## Crystals that contain hafnium: mean nearest-neighbour distance and density

In the following table I have gathered the mean nearest-neighbour distance and density of 16 crystals that contain hafnium, which were obtained from PBE calculations carried out in CP2K 2026.2. The mean atomic mass in the table is not a result of the calculations, since it follows directly from the chemical formula.

| crystal | structure | mean atomic mass (u) | mean nearest-neighbour distance (Å) | density (g/cm³) |
|---|---|---|---|---|
| HfSb | CsCl type | 150.12 | 3.0812 | 11.070 |
| HfRuSb | half-Heusler | 133.77 | 2.7647 | 10.242 |
| ZrHfSe4 | P4/mmm | 97.60 | 2.8423 | 6.835 |
| Hf4Co7Ge6 | Im-3m | 91.90 | 2.5152 | 10.732 |
| ZrHfNb2Se8 | P2/m | 90.61 | 2.7358 | 6.788 |
| Hf2NbMoSi4 | Pmmm | 82.27 | 2.6108 | 8.331 |
| ZrHfSe2S2 | C2 | 81.96 | 2.4351 | 4.164 |
| ZrHf2CN2 | I4/mmm | 81.37 | 2.2679 | 11.242 |
| ZrHfN2 | R-3m | 74.43 | 2.2622 | 10.354 |
| ZrHf3S8 | C2/m | 73.60 | 2.5061 | 5.566 |
| ZrHfC2 | R3m | 73.43 | 2.1846 | 7.505 |
| HfTa3O8 | Immm | 70.78 | 2.0241 | 9.790 |
| HfNb2C3 | C2/m | 66.72 | 2.2542 | 9.586 |
| Zr2HfTiN4 | Pmm2 | 58.10 | 2.2391 | 8.400 |
| HfNbO4 | C2/m | 55.90 | 1.9723 | 6.610 |
| HfTiGe2O8 | I-4 | 41.63 | 1.8475 | 6.794 |

At 3.0812 Å, the mean nearest-neighbour distance of HfSb is the largest in the table, whereas HfTiGe2O8 has the smallest mean nearest-neighbour distance, with 1.8475 Å. Crystals with a larger mean nearest-neighbour distance tend to have a higher mean atomic mass as well, although this is a general tendency and not a strict rule. One exception can be seen when comparing ZrHf3S8 with ZrHf2CN2. Although ZrHf3S8 has the larger mean nearest-neighbour distance (2.5061 Å against 2.2679 Å), its mean atomic mass of 73.60 u is lower than that of ZrHf2CN2, which is 81.37 u.